Calculated maximum gap near the Fermi level, distance to the site's neighbours and change in volume per atom for point defects in crystals that contain molybdenum

For 16 point defects in crystals that contain molybdenum, the maximum gap near the Fermi level, distance to the site's neighbours and change in volume per atom were calculated with PBE+D3(BJ) using GPAW, and the results are collected in the table.

```
crystal     crystal structure                      defect  max. gap near the Fermi level (eV)  mean distance to neighbours (Å)  change in volume (%)
W3MoTe4Se4               Pmm2  As-doped, cell of 24 atoms                               0.339                             2.54                 −2.22
WMoTeSe3                 P3m1   P-doped, cell of 36 atoms                               0.316                             2.42                 −1.18
W3MoSe3S5                  Cm                       20% P                               0.263                             2.43                 −1.14
Mo4TeS7                    Pm                      25% Re                               0.237                             2.49                 −1.09
W3MoS8                   Pmm2   P-doped, cell of 24 atoms                               0.458                             2.42                 −0.90
Mo4Se3S5                 P3m1  As-doped, cell of 36 atoms                               0.365                             2.53                 −0.64
WMoSe2S2                 P3m1   P-doped, cell of 36 atoms                               0.409                             2.40                 −0.48
MoS2                 P6_3/mmc  As-doped, cell of 24 atoms                               0.488                             2.53                 −0.45
Mo2SeS3                  P3m1  As-doped, cell of 24 atoms                               0.503                             2.53                 −0.43
WMoS4                   P-6m2  As-doped, cell of 24 atoms                               0.445                             2.53                 −0.26
W3MoSeS7                 P3m1  Br-doped, cell of 48 atoms                               0.390                             2.64                  0.08
WMoTe2Se2                P3m1  Nb-doped, cell of 24 atoms                               0.398                             2.66                  0.30
Mo2TeSe3               Pmn2_1  Nb-doped, cell of 24 atoms                               0.487                             2.66                  0.52
WMo3S8                     Cm                    12.5% Cl                               0.661                             2.51                  0.68
WMoSeS3                  P3m1                    16.7% Bi                               0.490                             2.90                  1.16
MoTeS                      Cm  Sc-doped, cell of 27 atoms                               0.579                             2.75                  1.23
```

The change in volume per atom and the distance to the site's neighbours mostly rose together: crystals with a larger change in volume per atom generally showed a larger distance to the site's neighbours. P-doped WMoSe2S2 did not follow this tendency. Its change in volume per atom was larger than that of As-doped W3MoTe4Se4 (−0.48 % against −2.22 %), yet its distance to the site's neighbours was smaller, at 2.40 Å against 2.54 Å.